## Calculated formation energy, volume per atom and maximum atomic spin moment for crystals that contain phosphorus

In this section we compare 18 crystals that contain phosphorus. With PBE in VASP, we calculate their formation energy, volume per atom and maximum atomic spin moment, which the table lists.

\begin{tabular}{lrrrr}
\hline
crystal & structure & formation energy (eV/atom) & volume per atom (Å³) & max. spin moment of an atom (μB) \\
\hline
Co4GeP8 & I4\_1/a & -0.20 & 14.59 & 0.0 \\
Hf3Mn2Cu9P7 & Amm2 & -0.38 & 13.91 & 3.1 \\
NiGe3P3 & P2\_1 & -0.14 & 17.67 & 0.0 \\
Al2Ni2Rh3P & Pbam & -0.69 & 12.86 & 0.0 \\
CrNiP & Pnma & -0.52 & 11.66 & 2.4 \\
Mn2FeNiP2 & Pmc2\_1 & -0.59 & 11.41 & 2.8 \\
Ca2Mn6AsP4 & I4mm & -0.59 & 14.97 & 2.0 \\
VGeP3 & Pnma & -0.14 & 18.07 & 1.7 \\
BaFe9As2P3 & P6\_3/mmc & -0.42 & 13.96 & 1.6 \\
Fe6AgP4 & P-6m2 & -0.39 & 11.62 & 1.0 \\
MnPO4 & Cmcm & -1.99 & 11.20 & 3.7 \\
CaCrP & I4\_1md & -0.42 & 20.49 & 3.2 \\
Ba2Cr2CuP4 & Ibam & -0.69 & 21.75 & 0.0 \\
TiAlGa2P4 & Pm & -0.42 & 21.35 & 0.4 \\
LiNiPO4 & R-3 & -1.84 & 11.28 & 1.6 \\
Sr2Mn3P4 & Ibam & -0.74 & 18.82 & 1.8 \\
Mn2P & P-62m & -0.54 & 11.56 & 2.7 \\
SrLa3Co4P4 & P4mm & -0.93 & 21.34 & 0.7 \\
\hline
\end{tabular}

The volume per atom is almost the same for Mn2FeNiP2 (11.41 Å³) and MnPO4 (11.20 Å³). Their formation energies, -0.59 eV/atom and -1.99 eV/atom, are clearly different. In this table, the volume per atom and the formation energy show no clear relation. The 3 crystals that contain germanium have a mean formation energy of -0.16 eV/atom, while the others average -0.74 eV/atom.

Volumes from PBE usually come out slightly larger than measured ones, which makes the densities slightly too low.